Listed below are the longitudinal speed of sound, Poisson's ratio and minimum optical phonon frequency of 13 crystals of space group P3m1. None of the values is taken from experiment: each was calculated with PET-OMat-S, with UPET used for the runs.

\begin{tabular}{lrrr}
\hline
crystal & longitudinal speed of sound (km/s) & Poisson's ratio & min. optical phonon at Γ (cm⁻¹) \\
\hline
AlBAsN & 8.0 & 0.2174 & 138 \\
HfV2WN4 & 7.4 & 0.2191 & 59 \\
AlGaBP3 & 7.4 & 0.2476 & 83 \\
GaIn2P3 & 4.9 & 0.2668 & 50 \\
ZrHfN2 & 6.4 & 0.2680 & 68 \\
Al4In4Sb5As3 & 4.0 & 0.2904 & 20 \\
Co2Ni3Pd & 5.7 & 0.2927 & 66 \\
TiCo8W3 & 5.4 & 0.2977 & -35 \\
CoNiCu & 5.6 & 0.3134 & 108 \\
Hg3Te2S & 2.7 & 0.3403 & 19 \\
NbMoN & 6.2 & 0.3413 & 134 \\
InAuPdSb & 3.2 & 0.3979 & 64 \\
InNi3AuBi & 3.5 & 0.4043 & 43 \\
\hline
\end{tabular}

At one end of the range lies AlBAsN, whose minimum optical phonon frequency of 138 cm⁻¹ is the highest in the table. At the other end lies TiCo8W3, with −35 cm⁻¹. If the crystals are compared pairwise, the one with the higher longitudinal speed of sound mostly also has the higher minimum optical phonon frequency. If HfV2WN4 is compared with CoNiCu, the tendency is seen to be reversed. The longitudinal speed of sound of HfV2WN4 (7.4 km/s) is higher than that of CoNiCu (5.6 km/s), whereas its minimum optical phonon frequency (59 cm⁻¹) is lower than that of CoNiCu (108 cm⁻¹). The 4 crystals that contain nitrogen have a mean minimum optical phonon frequency of 100 cm⁻¹, whereas the mean for the others is 46 cm⁻¹.

A sign convention is used for the phonon frequencies in the table: an imaginary frequency is given as a negative number. A structure with such a frequency is not stable in the form shown.